### Band gap, mean nearest-neighbour distance and density of crystals that contain nitrogen

For 11 crystals that contain nitrogen, the table gives band gap, mean nearest-neighbour distance and density as calculated with revPBE in SIESTA. Mean atomic masses are taken from the formula and are not results of the calculations.

| crystal | band gap (eV) | mean atomic mass (u) | mean nearest-neighbour distance (Å) | density (g/cm³) |
|---|---|---|---|---|
| Si3N4 (P6_3/m) | 4.100 | 20.04 | 1.75 | 3.08 |
| GaInP2N4O2 (P1) | 2.582 | 33.45 | 1.70 | 4.21 |
| Ge3N4 (P6_3/m) | 1.493 | 39.13 | 1.88 | 4.93 |
| YZn2InSi2N6 (P1) | 1.795 | 39.56 | 1.88 | 5.19 |
| ZrHfTi6N8 (Amm2) | 0.000 | 41.81 | 2.15 | 6.64 |
| YGaN2 (P3m1) | 0.814 | 46.66 | 2.07 | 4.98 |
| Nb6CN5 (P2/m) | 0.000 | 53.29 | 2.20 | 8.00 |
| Zr2HfN4 (Imma) | 0.709 | 59.57 | 2.14 | 7.18 |
| TaNb5N6 (P-62m) | 0.000 | 60.79 | 2.22 | 9.27 |
| Sr2ZrHfN4 (C2/m) | 0.348 | 62.62 | 2.38 | 6.99 |
| ZrWN2 (R-3m) | 0.000 | 75.77 | 2.23 | 11.16 |

In most cases, the band gap is smaller where the density is higher. Zr2HfN4 runs against this: its density is higher than that of ZrHfTi6N8 (7.18 g/cm³ against 6.64 g/cm³), yet its band gap, 0.709 eV, is larger than the 0.000 eV of ZrHfTi6N8. Taking the 4 crystals that contain zirconium as one group, their mean band gap is 0.264 eV, against 1.541 eV for the rest.

Band gaps calculated with revPBE are usually smaller than measured ones. As with any calculation of this kind, there is no indication of whether all these crystals can be made. Some exist only on paper.